Lattice parameter b and density across crystals of space group Fmm2

Here are lattice parameter b and density for 6 crystals of space group Fmm2. None of these are measured. They were calculated with rigid-ion Morse in LAMMPS. The mean atomic mass is not a calculated result. It follows from the formula.

| crystal | b (Å) | mean atomic mass (u) | density (g/cm³) |
|---|---|---|---|
| MgZnO2 | 12.9131 | 30.42 | 4.3 |
| ZrSn3O8 | 15.1905 | 47.95 | 2.5 |
| Si3SnO8 | 12.8530 | 27.58 | 2.3 |
| Si3GeO8 | 12.7439 | 23.74 | 2.1 |
| Sr2Ca2Al6O13 | 12.7043 | 27.19 | 2.9 |
| ZrSi3O8 | 12.9066 | 25.29 | 2.0 |

The largest lattice parameter b in the table belongs to ZrSn3O8. The smallest belongs to Sr2Ca2Al6O13. Crystals with a higher mean atomic mass mostly have a larger lattice parameter b as well. Compare Si3SnO8 with ZrSi3O8. Si3SnO8 has the higher mean atomic mass: 27.58 u against 25.29 u. Its lattice parameter b is smaller, though: 12.8530 Å against 12.9066 Å.